Table of surface energy and work function for films that contain rhodium

We now look at 17 films that contain rhodium. Their surface energy and work function, as given below, come from PBE calculations carried out in Quantum ESPRESSO 7.5.

```
crystal        crystal structure    film  surface energy (J/m²)  work function (eV)
RhRu2(0001)            CdI2 type  13.2 Å                  2.863               5.222
Rh4Ru3(100)                 C2/m   8.9 Å                  2.612               4.698
HfRh3(111)            Cu3Au type   6.8 Å                  2.158               4.657
PtRh(11-20)                 R-3m   9.7 Å                  2.103               4.969
AlRh(110)              CsCl type   4.2 Å                  1.952               4.784
FeRh(110)              CsCl type  12.8 Å                  1.909               4.777
RhSi(010)                 P2_1/c   9.2 Å                  1.715               4.548
Cu2Rh(001)                I4/mmm  10.9 Å                  1.575               4.513
MgRh(110)              CsCl type  11.0 Å                  1.538               4.308
Rh2SiGe(100)              Pmn2_1   8.0 Å                  1.519               4.691
CuRh2(101)                I4/mcm   7.3 Å                  1.251               4.546
Al2PtRh(110)              P4/mmm   6.6 Å                  1.210               4.841
Rh2O3(0001)                 R-3c   4.7 Å                  1.151               5.142
LaRhSi3(100)                I4mm   8.6 Å                  1.149               3.957
CuRhO2(10-10)               R-3m   4.5 Å                  0.930               5.564
PtRhO4(010)                 Cmmm  12.9 Å                  0.856               6.645
RhSe2(001)                  Pa-3   6.1 Å                  0.509               4.799
```

For this set of crystals, the surface energy and the work function vary without any clear link between them. Among these crystals, PtRhO4(010) has the largest work function, at 6.645 eV, and LaRhSi3(100) the smallest work function, at 3.957 eV. For the 3 crystals that contain oxygen, the mean work function comes to 5.784 eV. The remaining crystals average 4.665 eV.